For 14 crystals of space group Imma, the formation energy, maximum atomic spin moment and lattice parameter a were calculated with PBE+U using VASP 6.6.1 and are given below. The mean atomic mass follows from the composition and is therefore not a calculated result.

```
crystal,formation energy (eV/atom),max. spin moment of an atom (μB),mean atomic mass (u),a (Å)
GdCo3Si2,-0.69,6.9,65.04,6.872
InFeCoO4,-1.67,4.3,41.94,6.126
LiVCuO4,-1.96,0.6,26.49,5.711
NaCrSnO4,-2.19,3.0,36.81,6.246
TiCo2O4,-2.25,2.7,32.82,5.955
CsCo2F5,-2.46,2.8,43.22,6.726
KCo2F5,-2.47,2.8,31.49,6.153
RbCo2F5,-2.48,2.8,37.29,6.318
KCdFeF6,-2.71,4.4,35.70,7.493
KMnZnF6,-2.81,3.8,30.38,7.208
CsGaCoF6,-2.85,2.8,41.73,7.414
CsVInF5,-2.90,1.9,49.21,6.505
K2ZnCrF7,-3.00,2.9,29.87,7.621
NaSrMn2F7,-3.31,4.7,32.13,7.648
```

A general tendency is observed for the formation energy to fall as the lattice parameter a rises. An exception is formed by GdCo3Si2 and KCo2F5: GdCo3Si2 has the larger lattice parameter a (6.872 Å against 6.153 Å), yet its formation energy is higher (-0.69 eV/atom against -2.47 eV/atom).

KCdFeF6 and CsVInF5 constitute a further case that runs counter to the tendency. The lattice parameter a is larger for KCdFeF6, at 7.493 Å versus 6.505 Å, whereas the formation energy is higher for KCdFeF6 (-2.71 eV/atom) than for CsVInF5 (-2.90 eV/atom). The largest lattice parameter a in the table is found for NaSrMn2F7 (7.648 Å), the smallest for LiVCuO4 (5.711 Å).

The ability to make all of these crystals is not demonstrated by such calculations, and some of them are known only on paper.